Here I collect 7 films with (010) faces and give their work function and density of states near the Fermi level, each calculated with r2SCAN+rVV10 using the unnamed code. The crystal structures used here had already been relaxed with PBE.

```
crystal	crystal structure	film	work function (eV)	DOS within 0.2 eV of the Fermi level (states/eV per atom)
Pt3Te2Se4(010)	C2/m	3.9 Å	5.36	0.2
Fe3CoNiPd(010)	Amm2	5.6 Å	4.64	0.8
NiPtRu2(010)	C2/m	8.1 Å	4.86	1.6
Fe2CoNi(010)	Cm	5.0 Å	4.34	0.8
Ni2SiGe(010)	Pmc2_1	5.7 Å	4.51	0.6
NbSn2(010)	Fddd	9.9 Å	4.02	0.6
Ni3RuN(010)	C2/m	5.9 Å	4.95	1.2
```

The work function ranges from 4.02 eV for NbSn2(010) to 5.36 eV for Pt3Te2Se4(010). There is no clear tendency linking the densities of states near the Fermi level and the work functions of these crystals.